This table collects 11 crystals that contain phosphorus together with their Young's modulus, formation energy and mean nearest-neighbour distance. The values come from calculations with PET-MAD-S 1.6, run in UPET.

| crystal | structure | Young's modulus (GPa) | formation energy (eV/atom) | mean nearest-neighbour distance (Å) |
|---|---|---|---|---|
| GaB2P3 | P3m1 | 232.19 | −0.28 | 2.02 |
| Al3Ga2InAs3P3 | Cm | 101.29 | −0.55 | 2.40 |
| HfTi3P3C | R3m | 235.89 | −1.13 | 2.41 |
| Al6SbAs2P3 | C2 | 102.11 | −0.58 | 2.43 |
| AlGaSbP | Pmm2 | 89.86 | −0.36 | 2.47 |
| Ta2Nb3P5 | R-3m | 150.63 | −0.60 | 2.49 |
| Ca12As3PN4 | Pm | 105.02 | −1.29 | 2.52 |
| Al3Ga2InSb4P2 | C2 | 80.40 | −0.32 | 2.55 |
| Nb2AsP | Imm2 | 234.83 | −0.94 | 2.56 |
| In8Sb3As2P3 | P3m1 | 63.70 | −0.27 | 2.64 |
| Lu2Sc2As3P | I4/mmm | 159.39 | −1.67 | 2.75 |

For this set of crystals, there is no clear link between the mean nearest-neighbour distance and the formation energy. Al3Ga2InSb4P2 and Nb2AsP are close in mean nearest-neighbour distance, 2.55 Å against 2.56 Å, yet they differ clearly in formation energy, −0.32 eV/atom against −0.94 eV/atom. Of all the crystals in the table, Lu2Sc2As3P has the largest mean nearest-neighbour distance, 2.75 Å, and GaB2P3 has the smallest, 2.02 Å.

Keep in mind that calculations like these don't tell us whether all of these crystals can actually be made. Some of them exist only on paper.